# Computed substitution energy and density of states near the Fermi level for aluminium-doped crystals

All entries in the table come from PBEsol calculations in Quantum ESPRESSO 7.5 and give the substitution energy and density of states near the Fermi level of 11 aluminium-doped crystals.

```
crystal   crystal structure                      defect  substitution energy (eV)  DOS within 0.4 eV of the Fermi level (states/eV per atom)
YZn               CsCl type  Al-doped, cell of 32 atoms                     -0.22                                                       0.89
Ti3IrSi4                 Pm  Al-doped, cell of 32 atoms                      0.74                                                       0.56
MnNi2Sb             Heusler  Al-doped, cell of 32 atoms                      1.25                                                       0.53
IrRuO4              P-42_1m  Al-doped, cell of 24 atoms                     -4.48                                                       0.48
Ti2Si3Ge             C222_1  Al-doped, cell of 24 atoms                      0.26                                                       0.39
CuS                P4_2/mmc  Al-doped, cell of 32 atoms                     -0.89                                                       0.39
NbSiC2               P6_3mc  Al-doped, cell of 32 atoms                     -0.03                                                       0.37
LaIrSi3                I4mm  Al-doped, cell of 25 atoms                      0.43                                                       0.31
Pt2Si                I4/mmm  Al-doped, cell of 24 atoms                     -0.28                                                       0.28
CoNiSi4                R-3m  Al-doped, cell of 24 atoms                      0.09                                                       0.22
Ge3C                  P-4m2  Al-doped, cell of 32 atoms                     -0.68                                                       0.13
```

The values of substitution energy scatter without a clear dependence on density of states near the Fermi level. The highest substitution energy in the table belongs to Al-doped MnNi2Sb (1.25 eV), the lowest substitution energy to Al-doped IrRuO4 (-4.48 eV). The energies listed are for neutral defects. Atoms removed or added are exchanged with the pure elements.